Calculations with MS2, run in GPAW, gave the densities of states near the Fermi level of 7 crystals that contain magnesium, which are listed in the table. All structures used here had first been relaxed with PBE. No calculation was needed for the mean atomic mass, which followed from the formula.

```
crystal      structure  DOS within 0.2 eV of the Fermi level (states/eV per atom)  mean atomic mass (u)
MgAg2SnSe4        C2/m                                                      0.298                 84.33
MgAu2SnSe4        C2/m                                                      0.340                106.60
Mg3Sn       Cu3Au type                                                      0.403                 47.91
MgAl              R-3m                                                      0.420                 25.64
MgIn3           I4/mmm                                                      0.428                 92.19
MgIn3           P4/mmm                                                      0.455                 92.19
MgRh         CsCl type                                                      0.482                 63.61
```

Of the crystals in the table, MgRh had the highest density of states near the Fermi level, at 0.482 states/eV per atom, and MgAg2SnSe4 the lowest density of states near the Fermi level, at 0.298 states/eV per atom. No clear connection between the density of states near the Fermi level and the mean atomic mass was found in this set.